Each row is one of 12 silver-doped crystals. The columns give distance to the site's neighbours and substitution energy. Every value was calculated with r2SCAN, using VASP 6.6.1.

| crystal | crystal structure | defect | mean distance to neighbours (Å) | substitution energy (eV) |
|---|---|---|---|---|
| BaPd2 | cubic Laves | Ag-doped, cell of 24 atoms | 2.837 | 0.82 |
| MgPt5P | P4/mmm | Ag-doped, cell of 28 atoms | 2.830 | 3.11 |
| NiCu | P4/mmm | Ag-doped, cell of 32 atoms | 2.575 | 0.49 |
| Mg2Sc | P6_3/mmc | Ag-doped, cell of 24 atoms | 3.170 | -0.05 |
| Au2P3 | C2/m | Ag-doped, cell of 30 atoms | 2.397 | 0.29 |
| Li3NbS4 | P-43m | Ag-doped, cell of 32 atoms | 2.578 | 1.93 |
| BaCd11 | I4_1/amd | Ag-doped, cell of 24 atoms | 3.196 | 0.07 |
| Cu | fcc | Ag-doped, cell of 27 atoms | 2.591 | 0.54 |
| LaMg2 | cubic Laves | Ag-doped, cell of 24 atoms | 3.007 | -0.20 |
| Fe | bcc | Ag-doped, cell of 32 atoms | 2.576 | 1.18 |
| HfSiO4 | I4_1/amd | Ag-doped, cell of 36 atoms | 2.297 | 15.30 |
| WO3 | P6/mmm | Ag-doped, cell of 24 atoms | 1.994 | 13.50 |

The distance to the site's neighbours and the substitution energy tend to move in opposite directions. Crystals with a larger distance to the site's neighbours mostly have a lower substitution energy. Compare Ag-doped MgPt5P with Ag-doped Au2P3. The distance to the site's neighbours of Ag-doped MgPt5P is larger, at 2.830 Å against 2.397 Å. The substitution energy of Ag-doped MgPt5P is higher, at 3.11 eV against 0.29 eV. This breaks the trend. The distance to the site's neighbours spans from 1.994 Å for Ag-doped WO3 to 3.196 Å for Ag-doped BaCd11. The defects carry no charge. The energies assume atoms are exchanged with the pure elements.